# Worked example on point defects in crystals that contain silicon: density of states near the Fermi level and distance to the site's neighbours

In the table, 20 point defects in crystals that contain silicon appear with their density of states near the Fermi level and distance to the site's neighbours. Each value was calculated with PBE in VASP.

| crystal | crystal structure | defect | DOS within 0.4 eV of the Fermi level (states/eV per atom) | mean distance to neighbours (Å) |
|---|---|---|---|---|
| VNiSi | P-62m | 11.1% Sb | 0.95 | 2.5414 |
| Sr5Si2Se | P4/mmm | 20% La | 0.72 | 3.3388 |
| Cr3Si | Pm-3n | Al-doped, cell of 32 atoms | 0.71 | 2.5527 |
| Zr3Ti4PdSi8 | Pm | 12.5% Sc | 0.55 | 2.7318 |
| TiSi | Pnma | 12.5% Ge | 0.43 | 2.6211 |
| Co2PdPtSi2 | P-4m2 | 12.5% Cu | 0.42 | 2.3726 |
| LaInPtSi2 | Pmm2 | 25% Ge | 0.37 | 2.6799 |
| CoSi2 | fluorite | 12.5% Pd | 0.32 | 2.4666 |
| PdPt3Si2 | C222 | 25% As | 0.31 | 2.5689 |
| HfTiSi4 | F222 | W-doped, cell of 36 atoms | 0.31 | 2.7462 |
| NiSi | Pnma | Ag-doped, cell of 32 atoms | 0.31 | 2.6024 |
| PdPt3Si4 | Pm | 6.25% As | 0.29 | 2.7091 |
| Pt4Si3Ge | Pm | 16.7% In | 0.25 | 2.7858 |
| TiSiN2 | R-3m | Mn-doped, cell of 28 atoms | 0.25 | 2.2618 |
| Si3C | P-4m2 | Co-doped, cell of 32 atoms | 0.24 | 2.0335 |
| WMoSi2Ge2 | P4mm | Mn-doped, cell of 24 atoms | 0.22 | 2.6457 |
| Si4GeSnC4 | P3m1 | N-doped, cell of 30 atoms | 0.19 | 2.0032 |
| SiGeSn2 | Pmm2 | 12.5% As | 0.18 | 2.6907 |
| SrAl2Si2 | P-3m1 | Cd-doped, cell of 30 atoms | 0.18 | 2.6769 |
| NaAlSi | Cmme | As-doped, −1% biaxial strain in the (110) plane, cell of 24 atoms | 0.15 | 2.6385 |

Knowing the density of states near the Fermi level of a crystal in this set did not tell us much about its distance to the site's neighbours. Of all entries, Sr5Si2Se with 20% La had the largest distance to the site's neighbours (3.3388 Å) and N-doped Si4GeSnC4 the smallest distance to the site's neighbours (2.0032 Å). With a density of states near the Fermi level of 0.72 states/eV per atom, Sr5Si2Se with 20% La was close to Al-doped Cr3Si at 0.71 states/eV per atom. Their distances to the site's neighbours, however, were clearly apart, at 3.3388 Å and 2.5527 Å.